# Crystals that contain oxygen: formation energy and minimum direct gap

The following table collects calculated values of the formation energy and minimum direct gap for 15 crystals that contain oxygen. Each value was obtained with RPBE, as implemented in SIESTA.

| crystal | formation energy (eV/atom) | minimum direct gap (eV) |
|---|---|---|
| LaAl2BiO6 (R32) | -2.54 | 2.723 |
| Mg2Zn3Cd2O7 (R3m) | -1.65 | 0.311 |
| ZrHfO4 (Cmmm) | -3.45 | 3.553 |
| ZrHfPb2O6 (P4mm) | -2.52 | 2.425 |
| Mg3ZnO4 (Cmmm) | -2.40 | 3.147 |
| Ba2ZrTiO6 (Amm2) | -3.15 | 2.345 |
| ZrHfSi2O8 (Immm) | -2.74 | 1.515 |
| ZrHfO4 (P-4m2) | -3.31 | 4.254 |
| BaSrZr2O6 (Amm2) | -3.31 | 3.494 |
| ZrO2 (P4_2/mnm) | -3.41 | 3.452 |
| ZrHfO4 (Pban) | -3.29 | 4.278 |
| MgO (Pm-3n) | -2.54 | 2.949 |
| VAlCd4O8 (P2/m) | -1.54 | 0.514 |
| ZrHfO4 (P4/nbm) | -3.27 | 3.863 |
| Lu2HfSiO7 (Cm) | -3.21 | 4.681 |

The minimum direct gap ranges from 0.311 eV for Mg2Zn3Cd2O7 to 4.681 eV for Lu2HfSiO7. The table shows a tendency for the minimum direct gap to decrease as the formation energy increases. Lu2HfSiO7 and ZrO2 run against this tendency. Lu2HfSiO7 has the higher formation energy (-3.21 eV/atom against -3.41 eV/atom), yet its minimum direct gap is larger (4.681 eV against 3.452 eV). Mg3ZnO4 and Ba2ZrTiO6 likewise do not follow the tendency. With -2.40 eV/atom, Mg3ZnO4 has a higher formation energy than Ba2ZrTiO6, which reaches -3.15 eV/atom. The minimum direct gap of Mg3ZnO4 is nonetheless larger, at 3.147 eV against 2.345 eV. Ba2ZrTiO6 and Lu2HfSiO7 have nearly the same formation energy, at -3.15 eV/atom and -3.21 eV/atom. Their minimum direct gaps, however, differ clearly: 2.345 eV and 4.681 eV. A mean minimum direct gap of 3.510 eV is found for the 7 crystals that contain hafnium. The rest of the table gives a mean of 2.367 eV.

Such calculations do not establish that the crystals can be made. Some of them have been described only on paper.